For 9 point defects in crystals that contain cadmium, maximum gap near the Fermi level and defect formation energy were computed. The method was PBEsol, and the program was the unnamed code. The table shows the results.

| crystal | crystal structure | defect | max. gap near the Fermi level (eV) | defect formation energy (eV) |
|---|---|---|---|---|
| Cd3SeS2 | P3m1 | Ne interstitial, cell of 55 atoms | 0.645 | 0.93 |
| MgZn2CdS4 | P3m1 | S interstitial, +1.5% biaxial strain in the (0001) plane, cell of 33 atoms | 1.133 | 1.49 |
| Zn5CdTeSe5 | Cm | Se interstitial, cell of 37 atoms | 0.858 | 1.73 |
| CdTe | wurtzite | Cd vacancy, cell of 35 atoms | 0.773 | 2.47 |
| Zn3Cd4SeS6 | R3m | S vacancy (site 6 of 6), cell of 41 atoms | 0.805 | 2.58 |
| ZnCd5S6 | P3m1 | S vacancy (site 3 of 6), cell of 47 atoms | 1.196 | 2.88 |
| MgZnCd2S4 | P3m1 | S vacancy (next to 1 Mg and 3 Zn), cell of 31 atoms | 1.127 | 3.88 |
| CdBiBrO2 | P2_1/m | Cd vacancy, cell of 29 atoms | 2.323 | 4.71 |
| Li4Cd2SiGeO8 | Pm | Cd vacancy (site 1 of 2), cell of 31 atoms | 2.630 | 5.35 |

- Where the maximum gap near the Fermi level is larger, the defect formation energy is mostly higher too.
- Compare the S interstitial in MgZn2CdS4 and the S vacancy in Zn3Cd4SeS6. For the S interstitial in MgZn2CdS4, the maximum gap near the Fermi level is 1.133 eV, for the S vacancy in Zn3Cd4SeS6 it is 0.805 eV. So the maximum gap near the Fermi level of the S interstitial in MgZn2CdS4 is larger. But the defect formation energy of the S interstitial in MgZn2CdS4, 1.49 eV, is lower than that of the S vacancy in Zn3Cd4SeS6, 2.58 eV.
- 3 crystals contain selenium. Their mean maximum gap near the Fermi level is 0.769 eV. For the others it is 1.530 eV.
- The S interstitial in MgZn2CdS4 and the S vacancy in MgZnCd2S4 have nearly the same maximum gap near the Fermi level, 1.133 eV and 1.127 eV. Their defect formation energy differs clearly: 1.49 eV against 3.88 eV.

All defects are neutral. Energies refer to exchange of atoms with the pure elements.